For 8 crystals of four elements, the band gap and effective electron mass have been calculated with MS2, using VASP. The results are collected in the table below. Prior to these calculations, the crystal structures had been relaxed with r2SCAN+rVV10. The mean atomic mass is given by the composition and is therefore independent of the calculations reported here.

<table>
<tr><th>crystal</th><th>structure</th><th>mean atomic mass (u)</th><th>band gap (eV)</th><th>electron mass (mₑ)</th></tr>
<tr><td>Ca2GeSnF8</td><td>P4mm</td><td>35</td><td>3.84</td><td>0.7</td></tr>
<tr><td>Sr2GeSnF8</td><td>P4mm</td><td>43</td><td>3.77</td><td>0.7</td></tr>
<tr><td>GeSnPb2F8</td><td>P4mm</td><td>63</td><td>3.43</td><td>1.1</td></tr>
<tr><td>NbSn2BiO6</td><td>R3</td><td>64</td><td>1.79</td><td>1.1</td></tr>
<tr><td>WMo3Te6S2</td><td>Imm2</td><td>108</td><td>0.59</td><td>0.6</td></tr>
<tr><td>GeBiSbTe4</td><td>R3m</td><td>131</td><td>0.52</td><td>0.1</td></tr>
<tr><td>Pb4TeSe2S</td><td>Pm</td><td>143</td><td>0.40</td><td>0.3</td></tr>
<tr><td>SiPbTeC</td><td>R3m</td><td>94</td><td>0.31</td><td>0.3</td></tr>
</table>

Crystals with a larger effective electron mass tend to have a lower mean atomic mass, although the relation is not strict. The comparison of GeSnPb2F8 with Ca2GeSnF8 runs against this tendency. Although the effective electron mass of GeSnPb2F8 is larger, at 1.1 mₑ compared with 0.7 mₑ, its mean atomic mass of 63 u is higher than the 35 u of Ca2GeSnF8. For the 4 entries that contain tellurium, the mean effective electron mass amounts to 0.3 mₑ, as against 0.9 mₑ for the remainder.